# Crystals of space group Im-3m that contain nickel: computed density, mean nearest-neighbour distance and formation energy

We calculate the density, mean nearest-neighbour distance and formation energy of 12 crystals of space group Im-3m that contain nickel with PBEsol, using Quantum ESPRESSO, and collect the results in the table below.

| crystal | density (g/cm³) | mean nearest-neighbour distance (Å) | formation energy (eV/atom) |
|---|---|---|---|
| Ni3Ru5 | 11.351 | 2.5296 | 0.3995 |
| Mn3FeNi12 | 8.928 | 2.4689 | -0.0935 |
| Mn3Ni5 | 8.363 | 2.4539 | 0.0257 |
| Zr4Ni7Ge6 | 8.329 | 2.5172 | -0.6870 |
| Al4Ni3Pt | 7.961 | 2.5317 | -0.7086 |
| Ti4Ni7Ge6 | 7.776 | 2.4543 | -0.5744 |
| Al3Ni4Sn | 7.133 | 2.5419 | -0.4720 |
| MnAl3Ni4 | 6.585 | 2.4759 | -0.4992 |
| YAl4Ni3 | 5.258 | 2.6742 | -0.0618 |
| ScAl4Ni3 | 5.036 | 2.6018 | -0.3026 |
| Y3Al4Ni | 4.383 | 2.9873 | -0.1891 |
| Sc3Al4Ni | 3.636 | 2.8172 | -0.3391 |

Y3Al4Ni gives the largest mean nearest-neighbour distance, 2.9873 Å. At the other end, Mn3Ni5 gives 2.4539 Å. The table shows a tendency for the density to decrease as the mean nearest-neighbour distance increases. A case that does not fit is the comparison of Ni3Ru5 (mean nearest-neighbour distance 2.5296 Å, density 11.351 g/cm³) with Ti4Ni7Ge6 (mean nearest-neighbour distance 2.4543 Å, density 7.776 g/cm³), where the larger mean nearest-neighbour distance is accompanied by a higher density. A further exception appears for Al4Ni3Pt and MnAl3Ni4. Although Al4Ni3Pt has the larger mean nearest-neighbour distance, with 2.5317 Å against 2.4759 Å for MnAl3Ni4, the calculation gives Al4Ni3Pt a density of 7.961 g/cm³, which is higher than the 6.585 g/cm³ of MnAl3Ni4. The mean nearest-neighbour distance barely separates Ni3Ru5 (2.5296 Å) from Al4Ni3Pt (2.5317 Å), while the density does: 11.351 g/cm³ against 7.961 g/cm³.